# Table of lattice parameter a and formation energy for crystals of space group P3m1 that contain antimony

Below are WC values of lattice parameter a and formation energy for 8 crystals of space group P3m1 that contain antimony, all calculated with SIESTA 5.4.2. Such calculations leave open whether all of these crystals can be made. Several are so far only on paper.

```
crystal       a (Å)  formation energy (eV/atom)
Al2Ga3InSb6  4.3935                       −0.10
GaAlSb2      4.3525                       −0.12
InNi2AgSb    4.2421                       −0.06
GaIn2SbP2    4.2153                       −0.09
AlGa2SbAs2   4.1532                       −0.24
InCoNi2Sb    4.1356                        0.05
Al2GaSbP2    4.0430                       −0.32
GaIn2SbN2    3.3219                       −0.09
```

Values of lattice parameter a range from 3.3219 Å for GaIn2SbN2 to 4.3935 Å for Al2Ga3InSb6. The values of formation energy scatter without a clear dependence on lattice parameter a. AlGa2SbAs2 and InCoNi2Sb have nearly the same lattice parameter a, 4.1532 Å and 4.1356 Å, but their formation energy differs clearly, −0.24 eV/atom against 0.05 eV/atom.